### Comparing transverse speed of sound and mean nearest-neighbour distance in crystals with the zinc-blende structure

This table collects calculated values for 14 crystals with the zinc-blende structure. The properties shown are transverse speed of sound and mean nearest-neighbour distance, and every value comes from r2SCAN+D4 calculations in VASP 6.6.1.

| crystal | transverse speed of sound (km/s) | mean nearest-neighbour distance (Å) |
|---|---|---|
| BN | 10.753 | 1.56 |
| BeO | 7.393 | 1.64 |
| AlP | 4.688 | 2.36 |
| MgO | 4.276 | 1.97 |
| GaP | 3.747 | 2.35 |
| BeSe | 3.655 | 2.23 |
| MgS | 3.179 | 2.44 |
| GaAs | 2.972 | 2.44 |
| BeTe | 2.920 | 2.44 |
| InN | 2.830 | 2.16 |
| InP | 2.711 | 2.55 |
| ZnTe | 2.019 | 2.64 |
| MgTe | 1.893 | 2.79 |
| GaBi | 1.787 | 2.74 |

Among these crystals, the mean nearest-neighbour distance is largest for MgTe, where it reaches 2.79 Å. It is smallest for BN, at 1.56 Å. There is a tendency in the table: where the mean nearest-neighbour distance is larger, the transverse speed of sound is usually lower. It is a tendency, not a strict law, so some crystals may not follow it. We can see an exception when we compare AlP with InN. AlP has the larger mean nearest-neighbour distance (2.36 Å against 2.16 Å), and yet its transverse speed of sound of 4.688 km/s is higher than the 2.830 km/s of InN. Look at the series AlP 2.36 Å, GaP 2.35 Å, InP 2.55 Å. The crystals share all elements but one, and that one moves down a group. The mean nearest-neighbour distance changes along the way, but not always in the same direction.